### Computed surface energy, density of states near the Fermi level and work function for films with (110) faces

We calculated the surface energy, density of states near the Fermi level and work function of 12 films with (110) faces. The calculations used LDA and were run in GPAW.

| crystal | crystal structure | film | surface energy (J/m²) | DOS within 0.2 eV of the Fermi level (states/eV per atom) | work function (eV) |
|---|---|---|---|---|---|
| AlCo(110) | CsCl type | 5.9 Å | 2.565 | 0.852 | 5.072 |
| Nb(110) | bcc | 6.9 Å | 2.447 | 1.270 | 4.851 |
| MoSiGe(110) | I4mm | 4.6 Å | 2.188 | 0.757 | 4.491 |
| VN(110) | zinc blende | 4.6 Å | 1.968 | 0.931 | 4.623 |
| MnGa(110) | P4/mmm | 5.6 Å | 1.905 | 0.756 | 4.671 |
| Au(110) | fcc | 22.9 Å | 1.845 | 0.251 | 4.980 |
| TaNbWC3(110) | I4mm | 8.8 Å | 1.766 | 0.477 | 4.130 |
| Cr3Te(110) | Fm-3m | 8.3 Å | 1.330 | 1.046 | 4.312 |
| CoOsSb4(110) | P2/m | 11.3 Å | 1.156 | 0.557 | 4.850 |
| Si2Sn(110) | I4_1/amd | 5.2 Å | 1.142 | 0.569 | 4.467 |
| LiCd(110) | Fd-3m | 9.2 Å | 0.892 | 0.330 | 4.156 |
| In(110) | fcc | 9.8 Å | 0.549 | 0.579 | 4.097 |

Crystals with a higher surface energy mostly have a larger work function as well. MoSiGe(110) and Au(110) go against this. MoSiGe(110) has a higher surface energy (2.188 J/m² against 1.845 J/m²), yet its work function is smaller (4.491 eV against 4.980 eV). AlCo(110) has the largest work function in the table, 5.072 eV. In(110) has the smallest, 4.097 eV.